Calculated density and volume per atom of crystals with the cubic perovskite structure

This table gives density and volume per atom for 13 crystals with the cubic perovskite structure. None of these values are measured. They come from SevenNet-l3i5 calculations carried out in SevenNet. The mean atomic mass is included for reference. It is fixed by the formula, not computed.

| crystal | mean atomic mass (u) | density (g/cm³) | volume per atom (Å³) |
|---|---|---|---|
| SnPbO3 | 74.78 | 8.84 | 14.047 |
| PbTiO3 | 60.61 | 8.04 | 12.524 |
| AgNbO3 | 49.75 | 6.35 | 13.007 |
| SrSbO3 | 51.48 | 5.74 | 14.887 |
| NaSbO3 | 38.55 | 5.15 | 12.418 |
| CaSnO3 | 41.36 | 5.11 | 13.439 |
| CsPbBr3 | 115.96 | 4.43 | 43.454 |
| NaNbO3 | 32.78 | 4.22 | 12.888 |
| CaZrO3 | 35.86 | 4.13 | 14.426 |
| RbPbBr3 | 106.48 | 4.12 | 42.870 |
| CaVO3 | 27.80 | 4.06 | 11.374 |
| KPbBr3 | 97.20 | 3.80 | 42.513 |
| KCaCl3 | 37.11 | 1.95 | 31.592 |

Crystals with a larger volume per atom mostly have a higher mean atomic mass as well, though this is a tendency and not a strict rule. Compare CaZrO3 with PbTiO3. Although CaZrO3 has the larger volume per atom (14.426 Å³ versus 12.524 Å³), its mean atomic mass of 35.86 u is lower than the 60.61 u of PbTiO3. Another exception is found for KCaCl3 and SnPbO3. With 31.592 Å³, KCaCl3 has a larger volume per atom than SnPbO3 with 14.047 Å³, while the mean atomic mass of KCaCl3 (37.11 u) is lower than that of SnPbO3 (74.78 u).